For each of 7 point defects in crystals that contain oxygen the table gives change in volume per atom, substitution energy and maximum gap near the Fermi level from r2SCAN+D3(BJ)-ATM calculations run in the unnamed plane-wave code.

<table>
<tr><th>crystal</th><th>crystal structure</th><th>defect</th><th>change in volume (%)</th><th>substitution energy (eV)</th><th>max. gap near the Fermi level (eV)</th></tr>
<tr><td>SrTiO3</td><td>I4/mcm</td><td>Pd-doped, cell of 40 atoms</td><td>0.070</td><td>9.117</td><td>1.5</td></tr>
<tr><td>TiO2</td><td>Pnma</td><td>Se-doped, cell of 24 atoms</td><td>8.063</td><td>4.957</td><td>1.7</td></tr>
<tr><td>TiZnO3</td><td>R-3</td><td>Ag-doped, cell of 40 atoms</td><td>1.696</td><td>4.040</td><td>2.4</td></tr>
<tr><td>Ge2SnO6</td><td>C2</td><td>Ta-doped, cell of 36 atoms</td><td>2.404</td><td>−3.161</td><td>3.4</td></tr>
<tr><td>NbInO4</td><td>P2/c</td><td>Cd-doped, cell of 24 atoms</td><td>1.328</td><td>3.439</td><td>3.7</td></tr>
<tr><td>CaWO4</td><td>I4_1/a</td><td>Lu-doped, cell of 24 atoms</td><td>−2.658</td><td>0.351</td><td>3.8</td></tr>
<tr><td>ScTaO4</td><td>Pnc2</td><td>La-doped, cell of 24 atoms</td><td>4.889</td><td>0.855</td><td>4.0</td></tr>
</table>

Crystals with a larger maximum gap near the Fermi level tend to have a lower substitution energy. The tendency fails for La-doped ScTaO4 compared with Ta-doped Ge2SnO6. Its maximum gap near the Fermi level is larger (4.0 eV against 3.4 eV), but its substitution energy is higher (0.855 eV against −3.161 eV). If the table is split, the 3 crystals that contain titanium come to a mean maximum gap near the Fermi level of 1.9 eV, the rest to 3.7 eV. Only neutral defects are considered, and the atoms removed or added are exchanged with the pure elements.